Survey of minimum direct gaps across crystals that contain tellurium

Calculations with HSE06@PBE in GPAW 26.7.0 give the minimum direct gaps of 17 crystals that contain tellurium. The table collects the results. The geometries were not relaxed with the same method. They had been relaxed with PBE in advance. The column for mean atomic mass is taken from the formula alone, not from the calculations.

| crystal | mean atomic mass (u) | minimum direct gap (eV) |
|---|---|---|
| GeSn2Te3 (P-3m1) | 115 | 0.36 |
| SnPbTe2 (P4/mmm) | 145 | 0.37 |
| TlSbTe2 (R-3m) | 145 | 0.40 |
| Ge8Te3Se3S2 (Pmm2) | 79 | 0.70 |
| Te5Se (P2) | 119 | 0.72 |
| Cd8Te3SeS4 (P3m1) | 93 | 0.85 |
| Pb3TeSeS (P3m1) | 143 | 0.94 |
| ZnTe (P6_422) | 96 | 0.98 |
| As2TeS2 (I4_1md) | 68 | 1.20 |
| Pb4TeSe2S (Pm) | 143 | 1.53 |
| Cd3PbTe2Se2 (Pm) | 120 | 1.63 |
| In2Te5 (I4/m) | 124 | 1.65 |
| Zn3PbTe4 (P3m1) | 114 | 1.87 |
| ZnTe (P6_3mc) | 96 | 1.91 |
| Mg3Te2Se (P3m1) | 68 | 2.58 |
| Ba4TeSe3 (Pm-3m) | 114 | 2.59 |
| LaAgTe2 (R-3m) | 125 | 2.64 |

In this table, the minimum direct gap and the mean atomic mass show no clear relation. Of all entries, LaAgTe2 has the largest minimum direct gap (2.64 eV). At the other end stands GeSn2Te3, with 0.36 eV.